We calculated gap between filled and empty levels and maximum atomic spin moment for 12 point defects in crystals that contain scandium with HSE06, using the unnamed plane-wave code, and put the results in the table below. The structures themselves were relaxed beforehand with PBEsol.

```
crystal,crystal structure,defect,gap between filled and empty levels (eV),max. spin moment of an atom (μB)
ScFeBi2O6,R3,"Sn-doped, cell of 40 atoms",0.0,3.82
ScV2AgO7,C2,"O vacancy (site 3 of 4), cell of 32 atoms",1.6,0.76
ScInN2,R-3m,"7.69% Ti, +1.6% biaxial strain in the (0001) plane",1.3,0.68
ScAl3O6,R3,"N-doped, cell of 40 atoms",3.0,0.60
Sc2Si2O7,C2/m,"Sc vacancy, cell of 32 atoms",0.7,0.52
LuScSi2O7,C2,"N-doped, cell of 33 atoms",2.8,0.52
ScInCu2O4,C2/m,"N-doped, −0.75% biaxial strain in the (001) plane, cell of 32 atoms",0.3,0.42
ScAlIn3N5,R3m,"C-doped, cell of 30 atoms",0.8,0.38
ScInSi2O7,C2,"Sb-doped, cell of 33 atoms",1.3,0.23
Sc2Ga5InN8,P-42m,"N interstitial, cell of 33 atoms",2.1,0.21
ScAl2GaN4,Pm,"Zr-doped, +3% biaxial strain in the (010) plane, cell of 32 atoms",0.4,0.17
YSc2In2N5,C2/m,"N vacancy (next to 3 In, 1 Sc and 2 Y), cell of 29 atoms",0.1,0.06
```

Between gap between filled and empty levels and maximum atomic spin moment there's no clear relation in this table. The range of maximum atomic spin moment runs from 0.06 μB for the N vacancy in YSc2In2N5 up to 3.82 μB for Sn-doped ScFeBi2O6.